In the following table, 6 carbon vacancies in crystals that contain carbon are compared by their maximum shift of a host atom, defect formation energy, density of states near the Fermi level and outward shift of the neighbours. These values come from calculations with PBE in the unnamed code.

```
crystal   crystal structure                                                                 defect  max. shift of a host atom (Å)  defect formation energy (eV)  DOS within 0.4 eV of the Fermi level (states/eV per atom)  mean outward shift of neighbours (Å)
Ta6C2N                 P312                              C vacancy (site 2 of 2), cell of 26 atoms                          0.034                          2.35                                                      0.382                                   0.0
Hf2TiCN2             I4/mmm                                            C vacancy, cell of 29 atoms                          0.134                          1.39                                                      0.309                                   0.1
ZrTa3C4              P2_1/m                    C vacancy (next to 5 Ta and 1 Zr), cell of 31 atoms                          0.086                          0.64                                                      0.317                                   0.1
ScNbC2                 R-3m  C vacancy, −0.5% biaxial strain in the (0001) plane, cell of 27 atoms                          0.139                          0.42                                                      0.241                                   0.1
Zr4WC5                 R-3m                              C vacancy (site 3 of 3), cell of 29 atoms                          0.276                         -0.40                                                      0.216                                   0.2
In2CO                   R3m                                            C vacancy, cell of 27 atoms                          0.217                         -1.69                                                      0.155                                   0.0
```

When the crystals are compared, those with a higher density of states near the Fermi level usually also show a higher defect formation energy, though there may be exceptions. An exception is the C vacancy in ZrTa3C4: its density of states near the Fermi level is higher than that of the C vacancy in Hf2TiCN2 (0.317 states/eV per atom against 0.309 states/eV per atom), yet its defect formation energy is lower (0.64 eV against 1.39 eV). Among these crystals, the defect formation energy is highest for the C vacancy in Ta6C2N (2.35 eV) and lowest for the C vacancy in In2CO (-1.69 eV). The defect energies are for neutral defects, with atoms exchanged with the pure elements.